**Maximum atomic spin moment and gap between filled and empty levels for point defects in crystals that contain fluorine**

Set: 11 point defects in crystals that contain fluorine. Quantities: maximum atomic spin moment and gap between filled and empty levels. Source: HSE06@PBE calculations in GPAW. The input structures had been relaxed with r2SCAN first.

```
crystal  crystal structure                        defect  max. spin moment of an atom (μB)  gap between filled and empty levels (eV)
Mg3CdF8               C2/m                       6.25% O                             0.517                                      3.76
BeF2                P3_121     O-doped, cell of 27 atoms                             0.515                                      4.00
NaAuF4              I4/mcm   F vacancy, cell of 23 atoms                             0.514                                      2.45
SrCa3F8              Pm-3m                       6.25% O                             0.494                                      3.48
Al2GaF9               Cmmm     S-doped, cell of 24 atoms                             0.478                                      2.12
BaClF               P4/nmm                         25% O                             0.468                                      2.72
SrF2              fluorite    In-doped, cell of 24 atoms                             0.340                                      1.18
CsMgF3    cubic perovskite                      12.5% In                             0.335                                      1.37
AlF3             ReO3 type  Al vacancy, cell of 31 atoms                             0.332                                      0.65
InF3                  R-3c    Pb-doped, cell of 32 atoms                             0.290                                      1.11
BaLiF3    cubic perovskite   F vacancy, cell of 39 atoms                             0.023                                      1.43
```

- Top of the range in gap between filled and empty levels: O-doped BeF2, 4.00 eV. Bottom: the Al vacancy in AlF3, 0.65 eV.
- A larger maximum atomic spin moment usually goes with a larger gap between filled and empty levels in this table.
- Compare In-doped SrF2 and the F vacancy in BaLiF3. In-doped SrF2 has the larger maximum atomic spin moment, 0.340 μB against 0.023 μB. Its gap between filled and empty levels, 1.18 eV, is still smaller than the 1.43 eV of the F vacancy in BaLiF3.